## Data set on point defects in crystals that contain niobium, with distance to the site's neighbours, gap between filled and empty levels and change in volume per atom

The values below were calculated, not measured. They cover distance to the site's neighbours, gap between filled and empty levels and change in volume per atom for 10 point defects in crystals that contain niobium and were obtained with r2SCAN in the unnamed plane-wave code.

| crystal | crystal structure | defect | mean distance to neighbours (Å) | gap between filled and empty levels (eV) | change in volume (%) |
|---|---|---|---|---|---|
| LiNb3O8 | Cmcm | Pb-doped, cell of 48 atoms | 2.34 | 0.000 | -3.38 |
| KNbO3 | Amm2 | Sr-doped, cell of 30 atoms | 2.78 | 0.000 | -1.50 |
| Nb2O5 | C2/c | 8.33% V | 1.93 | 2.576 | -1.14 |
| Nb2Cu3O8 | P-1 | Mo-doped, cell of 26 atoms | 1.96 | 0.000 | -0.75 |
| TaNbO5 | Immm | Ti-doped, cell of 28 atoms | 1.93 | 0.000 | -0.73 |
| NbGaO4 | P2/c | Mo-doped, cell of 48 atoms | 1.98 | 0.610 | -0.10 |
| NbN | I4_1md | Ta-doped, cell of 36 atoms | 2.22 | 0.531 | -0.04 |
| Mg3Nb6O11 | P-3m1 | Ta-doped, cell of 40 atoms | 2.11 | 0.446 | -0.01 |
| Ba2LaNbO6 | C2/m | S-doped, cell of 40 atoms | 2.49 | 3.334 | 2.85 |
| LiNbO3 | R3c | Sn-doped, cell of 40 atoms | 2.40 | 0.000 | 4.91 |

Across these crystals, the distance to the site's neighbours showed no clear dependence on the change in volume per atom.